Calculated effective hole mass and effective electron mass of crystals of three elements

Calculations with LDA in PySCF 2.15.1 provided the effective hole mass and effective electron mass of 8 crystals of three elements, which are listed in the table below. The geometries had been optimized with rev-vdW-DF2 prior to the calculations reported here.

```
crystal,structure,hole mass (mₑ),electron mass (mₑ)
LiSbO2,P4mm,0.942,1.1
W3Te5S,Cm,1.077,0.9
BaSnCl4,R-3m,2.062,0.7
W3TeS5,Cm,0.747,0.5
WMoSe4,P-6m2,0.892,0.5
PtSn3Se8,C2/m,0.225,0.3
MgSnS2,P4mm,0.691,0.3
Ge3SnS4,Pm,0.414,0.2
```

In general, a larger effective electron mass goes with a larger effective hole mass, although the trend is not strict. One counterexample is LiSbO2, whose effective electron mass of 1.1 mₑ is larger than that of BaSnCl4 (0.7 mₑ). Its effective hole mass of 0.942 mₑ is nevertheless smaller than the 2.062 mₑ found for BaSnCl4.